Below are calculated transverse speed of sound, maximum zone-centre phonon frequency without LO shift and shear modulus for 15 crystals that contain lead. The values come from PET-MAD-S 1.6 calculations run in UPET.

```
crystal       structure  transverse speed of sound (km/s)  max. phonon at Γ, no LO shift (cm⁻¹)  shear modulus (GPa)
Pb6Te3Se2S         C2/m                               1.7                                162.57                 21.7
Sr2Ag2PbAs        P-6m2                               1.9                                164.96                 23.3
Pb4Se3S            Pmmm                               1.7                                173.70                 23.4
CsPbICl2           Pmmm                               1.1                                191.36                  4.9
Ge5Pb3              R3m                               1.3                                275.73                 12.4
ZnCu2PbSe2S2       Fmm2                               2.0                                285.73                 23.6
Cu2HgPbS4         I-42m                               1.8                                296.94                 20.7
Mg2PbSe3          P-3m1                               2.5                                307.63                 35.0
MgPbAsP             R3m                               2.0                                315.63                 19.4
Si5Pb3               Cm                               1.6                                488.85                 15.7
Si11Pb               Cm                               3.8                                505.98                 48.3
VInPb2O6           Amm2                               1.8                                840.68                 26.0
Si3PbC4            Pmm2                               4.8                                852.70                135.5
K2SnPbH6         P4/mmm                               1.9                                960.25                 14.1
SnPbB12          P4/mmm                               3.9                               1273.60                 80.4
```

In the table, CsPbICl2 has the lowest shear modulus, 4.9 GPa, and Si3PbC4 the highest, 135.5 GPa. Where the transverse speed of sound is higher, the shear modulus is usually higher too.

MgPbAsP and Pb4Se3S do not follow this: MgPbAsP has the higher transverse speed of sound (2.0 km/s against 1.7 km/s), but its shear modulus is lower (19.4 GPa against 23.4 GPa). Likewise, K2SnPbH6 has a higher transverse speed of sound than Pb6Te3Se2S (1.9 km/s vs. 1.7 km/s) but the lower shear modulus of the two (14.1 GPa vs. 21.7 GPa). Crystals that contain silicon, 3 in total, average 66.5 GPa in shear modulus. The remaining crystals average 25.4 GPa.